## Crystals of three elements: calculated shear modulus, volume per atom, density and bulk modulus

The following table summarises the shear modulus, volume per atom, density and bulk modulus obtained so far for 7 crystals of three elements. Every value comes from a calculation with LDA, run in Quantum ESPRESSO.

| crystal | shear modulus (GPa) | volume per atom (Å³) | density (g/cm³) | bulk modulus (GPa) |
|---|---|---|---|---|
| ZrHfN2 (P-6m2) | 176 | 11.4 | 10.886 | 289.56 |
| Hf2VB6 (R-3m) | 245 | 9.0 | 9.746 | 280.57 |
| LaSc3As4 (Pm-3m) | 52 | 21.7 | 5.486 | 86.72 |
| SrCaS2 (P4/mmm) | 40 | 23.7 | 3.353 | 62.48 |
| Hg2SeS (P3m1) | 15 | 26.3 | 8.089 | 61.38 |
| Ba2ClF3 (Pn-3m) | 6 | 22.3 | 4.560 | 54.32 |
| Al2InSb3 (I-4m2) | 27 | 30.0 | 4.929 | 53.39 |

- In most cases, the crystals whose bulk modulus is higher are also those whose density is higher.
- Against this trend, SrCaS2 combines a higher bulk modulus than Al2InSb3 (62.48 GPa versus 53.39 GPa) with a density that is lower (3.353 g/cm³ versus 4.929 g/cm³).
- The density ranges from 3.353 g/cm³ for SrCaS2 up to 10.886 g/cm³ for ZrHfN2.
- The density of SrCaS2 and of Hg2SeS differs clearly (3.353 g/cm³ and 8.089 g/cm³) even though their bulk modulus is nearly identical (62.48 GPa and 61.38 GPa).